The following table presents the distance to the site's neighbours, maximum gap near the Fermi level, change in volume per atom and substitution energy of 17 bromine-doped crystals that contain sulfur, as calculated with r2SCAN using the unnamed code.

| crystal | crystal structure | defect | mean distance to neighbours (Å) | max. gap near the Fermi level (eV) | change in volume (%) | substitution energy (eV) |
|---|---|---|---|---|---|---|
| Cd5Te2SeS2 | R3m | Br-doped, cell of 30 atoms | 2.925 | 0.217 | 0.576 | 0.114 |
| Ag2HgGeTe3S | Cm | Br-doped, cell of 32 atoms | 2.769 | 0.247 | 2.979 | 0.180 |
| GeSnSeS3 | C2/m | Br-doped, cell of 24 atoms | 2.883 | 0.408 | 1.808 | -0.466 |
| Pb4TeSeS2 | R3m | Br-doped, cell of 32 atoms | 3.226 | 0.662 | 1.135 | 0.199 |
| ZnHgS2 | P6_3mc | Br-doped, cell of 32 atoms | 2.831 | 0.694 | 3.306 | 0.867 |
| CuBS2 | I-42d | Br-doped, cell of 32 atoms | 2.260 | 0.863 | 2.538 | 2.188 |
| Cd4Te3S | Pmm2 | Br-doped, cell of 32 atoms | 2.949 | 0.942 | 2.595 | 0.762 |
| Cd8Se3S5 | P3m1 | Br-doped, cell of 48 atoms | 2.894 | 1.031 | 1.724 | 0.805 |
| CuCSN | R3m | Br-doped, cell of 32 atoms | 1.780 | 1.250 | 4.268 | 3.364 |
| Zn3CdTe2SeS | Cm | Br-doped, cell of 32 atoms | 2.841 | 1.262 | 3.119 | 1.279 |
| ZnCd5Se2S4 | Cm | Br-doped, cell of 24 atoms | 2.850 | 1.342 | 3.526 | 1.134 |
| NaCrS2 | R-3m | Br-doped, cell of 28 atoms | 2.741 | 1.357 | 2.316 | 0.823 |
| Sc2S3 | Fddd | Br-doped, cell of 40 atoms | 2.806 | 1.438 | 0.217 | 0.418 |
| Mg4TeS3 | Pm | Br-doped, cell of 32 atoms | 2.783 | 1.513 | -0.807 | 0.682 |
| Ga2S3 | Cc | Br-doped, cell of 30 atoms | 2.466 | 1.683 | 2.550 | 1.342 |
| Zn2SeS | Pmn2_1 | Br-doped, cell of 32 atoms | 2.686 | 1.996 | 3.494 | 2.229 |
| ZnS | R3m | Br-doped, cell of 30 atoms | 2.654 | 2.481 | 3.312 | 2.506 |

Among the crystals in the table, Br-doped CuCSN has the largest change in volume per atom, at 4.268 %, and Br-doped Mg4TeS3 has the smallest change in volume per atom, at -0.807 %. As a rule, though with some deviations, the crystals whose change in volume per atom is larger are also those whose substitution energy is higher. One deviation concerns Br-doped Ag2HgGeTe3S and Br-doped Cd8Se3S5. The change in volume per atom is larger for Br-doped Ag2HgGeTe3S, at 2.979 % against 1.724 %, but the substitution energy of Br-doped Ag2HgGeTe3S, 0.180 eV, is lower than that of Br-doped Cd8Se3S5, 0.805 eV. With changes in volume per atom of 3.306 % and 3.312 %, Br-doped ZnHgS2 and Br-doped ZnS are nearly alike in this respect. Their substitution energies, however, are 0.867 eV and 2.506 eV respectively. The defects are neutral, and their energies correspond to the exchange of atoms with the elements in their pure form.